### A table of strontium-doped crystals with their change in volume per atom and distance to the site's neighbours

Here we collect 9 strontium-doped crystals together with their change in volume per atom and distance to the site's neighbours. Every value was calculated with PBEsol, using the unnamed code.

| crystal | crystal structure | defect | change in volume (%) | mean distance to neighbours (Å) |
|---|---|---|---|---|
| Cs2SeBr6 | Fm-3m | Sr-doped, cell of 36 atoms | -3.35 | 3.610 |
| Th3Y | Cu3Au type | Sr-doped, cell of 32 atoms | 1.09 | 3.595 |
| YMgAg | P-62m | Sr-doped, cell of 27 atoms | 1.71 | 3.326 |
| CaCdGeP2 | P6_3mc | Sr-doped, cell of 40 atoms | 0.78 | 2.981 |
| CdS | zinc blende | Sr-doped, cell of 32 atoms | 2.30 | 2.800 |
| BaTiO3 | P4mm | Sr-doped, cell of 40 atoms | -0.83 | 2.782 |
| KNbO3 | Amm2 | Sr-doped, cell of 30 atoms | -1.05 | 2.775 |
| Y3TaO7 | Cmcm | Sr-doped, cell of 44 atoms | 1.23 | 2.583 |
| Ba3MoO6 | C2/m | Sr-doped, cell of 40 atoms | -1.64 | 2.454 |

Knowing the distance to the site's neighbours of a crystal in this table tells us little about its change in volume per atom. If we take the 3 crystals that contain yttrium, their change in volume per atom averages 1.34 %. For the rest of the table the average is -0.63 %.